Point defects in crystals that contain indium and their defect formation energy and maximum shift of a host atom

I ran PBEsol calculations in GPAW for 13 point defects in crystals that contain indium. The table gives their defect formation energy and maximum shift of a host atom.

```
crystal      crystal structure                                                                      defect  defect formation energy (eV)  max. shift of a host atom (Å)
Al3InP4                  P-43m                                          In-on-P antisite, cell of 32 atoms                         3.864                           0.24
AlGaIn2As4                 R3m                                                Al vacancy, cell of 31 atoms                         3.358                           0.68
AlInAsP                     Cc                                         Al-on-As antisite, cell of 32 atoms                         3.111                           0.17
AlInAs2                  P-4m2  Al interstitial, +2.4% biaxial strain in the (001) plane, cell of 33 atoms                         2.687                           0.12
Ga4In4SbAs7               Amm2                                  As vacancy (site 3 of 5), cell of 31 atoms                         2.600                           0.50
In2AsP                   P-4m2                                                As vacancy, cell of 31 atoms                         2.459                           0.47
In2SeS                       –                                          S vacancy, sheet, cell of 35 atoms                         2.449                           0.29
GaInAs2                     Pm                                           As interstitial, cell of 33 atoms                         2.291                           1.42
InCuGeSe4                  I-4                                         Cu-on-In antisite, cell of 35 atoms                         1.633                           0.25
In2CdSe4                   I-4                                           Cd interstitial, cell of 36 atoms                         1.338                           0.36
InSb3Te6                     –                           Te vacancy (site 1 of 6), sheet, cell of 19 atoms                         1.165                           0.26
InCuSe2                  I-42d                                         Cu-on-In antisite, cell of 32 atoms                         1.132                           0.20
GaIn2Se4                     –                           In vacancy (4-fold site), sheet, cell of 27 atoms                        -0.440                           0.68
```

There is no clear link between defect formation energy and maximum shift of a host atom among these crystals.